## A comparison of mean nearest-neighbour distance, density and formation energy in crystals of space group P4/mbm

Calculations with PBEsol in VASP provided the mean nearest-neighbour distance, density and formation energy of 14 crystals of space group P4/mbm, which are presented in the following table. The column for mean atomic mass is derived from the chemical formulae rather than from the calculations.

```
crystal    mean nearest-neighbour distance (Å)  density (g/cm³)  mean atomic mass (u)  formation energy (eV/atom)
Ga3Ge2                                  2.7226             6.20                  70.9                       0.148
La2AlGaO6                               2.0272             6.97                  47.1                      -3.125
Sc2InNi2                                2.6048             6.48                  64.4                      -0.553
RbAsTe2                                 2.9820             5.09                 103.9                      -0.216
WTeO6                                   1.9058             6.44                  50.9                      -1.533
La2ScAlO6                               2.0479             6.24                  44.6                      -3.509
MnW2B2                                  2.1305            14.17                  88.8                      -0.459
Tl3SiF7                                 2.1110             7.16                  70.4                      -2.452
Ca2Au2Pb                                2.9333             9.32                 136.3                      -0.698
AgSbO3                                  2.0891             7.69                  55.5                      -0.962
SrSnO3                                  2.1639             6.35                  50.9                      -2.336
Nb3Ga2                                  2.5564             8.48                  83.6                      -0.406
AlPt3                                   2.6083            17.47                 153.1                      -0.717
Lu2CdPd2                                2.8180            11.02                 135.0                      -0.762
```

The mean nearest-neighbour distance ranges from 1.9058 Å for WTeO6 to 2.9820 Å for RbAsTe2. A positive relation between mean atomic mass and mean nearest-neighbour distance is apparent. Crystals whose mean atomic mass is higher generally have a larger mean nearest-neighbour distance, though not in every case. MnW2B2 and Sc2InNi2 go against this tendency. MnW2B2 has the higher mean atomic mass of the two (88.8 u against 64.4 u). Yet its mean nearest-neighbour distance is smaller: 2.1305 Å against 2.6048 Å. With mean atomic mass values of 70.9 u and 70.4 u, Ga3Ge2 and Tl3SiF7 are almost indistinguishable in this respect, whereas their mean nearest-neighbour distance values, 2.7226 Å and 2.1110 Å, are clearly distinct.